# Table of density of states near the Fermi level and net spin moment per atom for crystals of four elements

This table holds the density of states near the Fermi level and net spin moment per atom that I calculated for 7 crystals of four elements. The calculations were done with vdW-DF-C09 in SIESTA. All structures used here had first been relaxed with PBE. The mean atomic mass is not a result of the calculations. It follows directly from the formula.

| crystal | DOS within 0.2 eV of the Fermi level (states/eV per atom) | mean atomic mass (u) | net moment per atom (μB) |
|---|---|---|---|
| Mn2CoAgSb2 (R3m) | 0.34 | 86.7 | 1.3 |
| V2In2S3O3 (C2) | 0.42 | 47.6 | 0.4 |
| La2Ga4FeNi (Amm2) | 0.75 | 83.9 | 0.2 |
| Ba2InReO6 (Fm-3m) | 0.41 | 67.2 | 0.2 |
| Sr2RuSnO6 (I4/m) | 0.45 | 49.1 | 0.2 |
| NaLaVO4 (I4mm) | 0.49 | 39.5 | 0.1 |
| LaMnBiAs (I4/mmm) | 1.12 | 119.4 | 0.0 |

The net spin moment per atom and the density of states near the Fermi level tend to move in opposite directions: a larger net spin moment per atom usually comes with a lower density of states near the Fermi level. V2In2S3O3 and Ba2InReO6 are an exception. V2In2S3O3 has the larger net spin moment per atom (0.4 μB against 0.2 μB). Yet its density of states near the Fermi level is higher, at 0.42 states/eV per atom against 0.41 states/eV per atom. Whether every crystal listed here can actually be made is not settled by calculations of this kind. Some are known only on paper.